Calculated density of states near the Fermi level, density and lattice parameter a of crystals of space group R-3m

We calculated the density of states near the Fermi level, density and lattice parameter a for 7 crystals of space group R-3m with HSE03 in the unnamed plane-wave code, and the results are listed below. The mean atomic mass is worked out from the formula, not from the calculations.

```
crystal,DOS within 0.2 eV of the Fermi level (states/eV per atom),mean atomic mass (u),density (g/cm³),a (Å)
InCu2N,0.35,63.98,7.6,3.1946
Mg2InN,0.18,44.36,4.3,3.2156
InCd2N,0.27,88.41,7.7,3.4503
CuAgSn,0.24,96.71,8.2,4.4757
InCuSn,0.33,99.03,7.5,4.5296
Zn2InN,0.24,64.90,7.0,3.1979
CuAuSn,0.29,126.41,10.8,4.4442
```

- Of all the crystals in the table, InCuSn has the largest lattice parameter a, 4.5296 Å, and InCu2N has the smallest, 3.1946 Å.
- There is a tendency here: a higher mean atomic mass usually goes along with a larger lattice parameter a.
- Here is one case that does not fit: the mean atomic mass is 63.98 u for InCu2N and 44.36 u for Mg2InN, while the lattice parameter a is 3.1946 Å for InCu2N and 3.2156 Å for Mg2InN, so InCu2N has the smaller lattice parameter a of the two.
- The 3 crystals that contain tin have a mean lattice parameter a of 4.4832 Å. For the others, the mean is 3.2646 Å.